**Calculated mean nearest-neighbour distance and Poisson's ratio for crystals of three elements**

For 6 crystals of three elements, mean nearest-neighbour distance and Poisson's ratio were calculated with HSE06 using the unnamed code. The results are listed below.

| crystal | structure | mean nearest-neighbour distance (Å) | Poisson's ratio |
|---|---|---|---|
| Sc2AlN3 | I4/mmm | 2.083 | 0.190 |
| NaTaO3 | cubic perovskite | 2.133 | 0.260 |
| BaTiO3 | cubic perovskite | 2.153 | 0.231 |
| CeSnO4 | R-3m | 2.226 | 0.362 |
| Mg3CdS4 | P-43m | 2.465 | 0.345 |
| MgCdS2 | P-4m2 | 2.478 | 0.350 |

MgCdS2 has the largest mean nearest-neighbour distance, 2.478 Å, and Sc2AlN3 the smallest, 2.083 Å. The table shows a tendency for mean nearest-neighbour distance to be larger where Poisson's ratio is higher. Compare NaTaO3 and BaTiO3: NaTaO3 has the higher Poisson's ratio (0.260, 0.231), yet its mean nearest-neighbour distance of 2.133 Å is smaller than that of BaTiO3, 2.153 Å.